The table lists the net spin moments per atom of 10 crystals of two elements, which I calculated with r2SCAN in GPAW. The calculations start from structures previously relaxed with PBEsol. The mean atomic mass is not a calculated result but follows from the formula.

| crystal | mean atomic mass (u) | net moment per atom (μB) |
|---|---|---|
| Fe3Ag (Cu3Au type) | 69 | 2.09 |
| Co3Ir (Cu3Au type) | 92 | 1.60 |
| NbFe3 (Cu3Au type) | 65 | 1.21 |
| TaCo7 (P4/mmm) | 74 | 1.17 |
| ZrFe2 (cubic Laves) | 68 | 1.13 |
| ZnCo (WC type) | 62 | 0.86 |
| NiPd (P4/mmm) | 83 | 0.60 |
| MnIr3 (Cu3Au type) | 158 | 0.57 |
| FeAs (Pnma) | 65 | 0.00 |
| Mn3Pt (P-4m2) | 90 | 0.00 |

Across these crystals, the mean atomic mass shows no clear dependence on the net spin moment per atom.